Calculated volume per atom, density of states near the Fermi level and density for crystals of space group Pm that contain arsenic

We have now calculated the volume per atom, density of states near the Fermi level and density for 10 crystals of space group Pm that contain arsenic, using PBEsol in VASP 6.6.1, and the results are collected in the table. The mean atomic mass is not a calculated result. It follows directly from the formula.

| crystal | mean atomic mass (u) | volume per atom (Å³) | DOS within 0.2 eV of the Fermi level (states/eV per atom) | density (g/cm³) |
|---|---|---|---|---|
| AlGa3As3N | 59.4 | 19.36 | 0.038 | 5.092 |
| Ga2In2AsN3 | 60.8 | 17.84 | 0.110 | 5.656 |
| Ga3InAs2N2 | 62.7 | 17.40 | 0.115 | 5.987 |
| Sc2TaVAl2As2 | 65.7 | 16.67 | 0.368 | 6.545 |
| GaIn3AsN3 | 66.4 | 16.88 | 0.118 | 6.532 |
| AlIn3As2N2 | 68.7 | 18.90 | 0.124 | 6.034 |
| Ga2B2Sb3As | 75.2 | 21.52 | 0.145 | 5.801 |
| AlSb3As3P | 81.0 | 23.00 | 0.203 | 5.847 |
| Ga2In2Sb3As | 101.2 | 30.01 | 0.076 | 5.597 |
| Ta2NbAs2P | 105.9 | 17.59 | 0.426 | 10.002 |

On the whole, the volume per atom goes down as the density goes up, although some crystals may not fit the trend. The trend does not hold for AlSb3As3P compared with AlGa3As3N. With 5.847 g/cm³ against 5.092 g/cm³, AlSb3As3P has the higher density, but its volume per atom of 23.00 Å³ is larger than that of AlGa3As3N, which is 19.36 Å³. Although the atoms of AlSb3As3P take up more room than those of AlGa3As3N, AlSb3As3P is denser. Its mean atomic mass of 81.0 u, compared with 59.4 u for AlGa3As3N, more than makes up for the larger volume, and that is the whole explanation.